### The density of states near the Fermi level and work function of films with (100) faces

For 7 films with (100) faces we have calculated the density of states near the Fermi level and work function with SOGGA, using VASP 6.6.1, and the results are collected in the following table. All crystal structures had first been relaxed with r2SCAN, and the calculations were then carried out on those structures.

| crystal | crystal structure | film | DOS within 0.2 eV of the Fermi level (states/eV per atom) | work function (eV) |
|---|---|---|---|---|
| Nb8Au(100) | I4/mmm | 9.7 Å | 1.279 | 3.8 |
| InSnBi(100) | I4mm | 3.6 Å | 0.604 | 4.0 |
| Ti2MoGe2(100) | P4/mbm | 13.2 Å | 0.724 | 4.2 |
| ThPt2B2C(100) | I4/mmm | 5.7 Å | 0.563 | 4.3 |
| V8N(100) | P4_2/mnm | 17.2 Å | 1.071 | 4.7 |
| Cu3SbTe4(100) | I-42m | 15.1 Å | 0.537 | 4.9 |
| Ni2PtRu3(100) | Pmma | 7.4 Å | 1.705 | 5.1 |

In this table, the work function and the density of states near the Fermi level show no clear relation to each other. The work function is largest for Ni2PtRu3(100), where it reaches 5.1 eV, and smallest for Nb8Au(100), where it comes to 3.8 eV.